Distance to the site's neighbours, density of states near the Fermi level and change in volume per atom of point defects in crystals that contain tellurium

The table lists distance to the site's neighbours, density of states near the Fermi level and change in volume per atom for 10 point defects in crystals that contain tellurium. All values were calculated at the r2SCAN+D3(BJ) level with VASP.

<table>
<tr><th>crystal</th><th>crystal structure</th><th>defect</th><th>mean distance to neighbours (Å)</th><th>DOS within 0.4 eV of the Fermi level (states/eV per atom)</th><th>change in volume (%)</th></tr>
<tr><td>As2TeC2</td><td>P-3m1</td><td>S-doped, cell of 35 atoms</td><td>2.43</td><td>0.2</td><td>-1.2</td></tr>
<tr><td>Zr2Hf3Te5S5</td><td>P3m1</td><td>16.7% Sc</td><td>2.55</td><td>0.2</td><td>-0.1</td></tr>
<tr><td>PtTe</td><td>R-3m</td><td>Sb-doped, cell of 28 atoms</td><td>2.60</td><td>0.4</td><td>-0.4</td></tr>
<tr><td>ZrPtTeSe3</td><td>P3m1</td><td>Sb-doped, cell of 24 atoms</td><td>2.63</td><td>0.3</td><td>-1.4</td></tr>
<tr><td>VMoTe3Se</td><td>P3m1</td><td>Sb-doped, cell of 24 atoms</td><td>2.74</td><td>0.5</td><td>-1.5</td></tr>
<tr><td>ZrTiPt2Te8</td><td>P2/m</td><td>12.5% Bi</td><td>2.77</td><td>0.4</td><td>0.8</td></tr>
<tr><td>ZrSnTe4</td><td>P-3m1</td><td>Al-doped, cell of 24 atoms</td><td>2.80</td><td>0.3</td><td>-2.0</td></tr>
<tr><td>TiMoTe2Se2</td><td>P3m1</td><td>Bi-doped, cell of 24 atoms</td><td>2.88</td><td>0.4</td><td>1.3</td></tr>
<tr><td>NbWTe2Se2</td><td>P-6m2</td><td>25% Sb</td><td>2.96</td><td>0.4</td><td>-1.4</td></tr>
<tr><td>ZrHfTeSe3</td><td>P3m1</td><td>Bi-doped, cell of 24 atoms</td><td>3.05</td><td>0.2</td><td>-0.4</td></tr>
</table>

We see no clear pattern between change in volume per atom and density of states near the Fermi level in this set.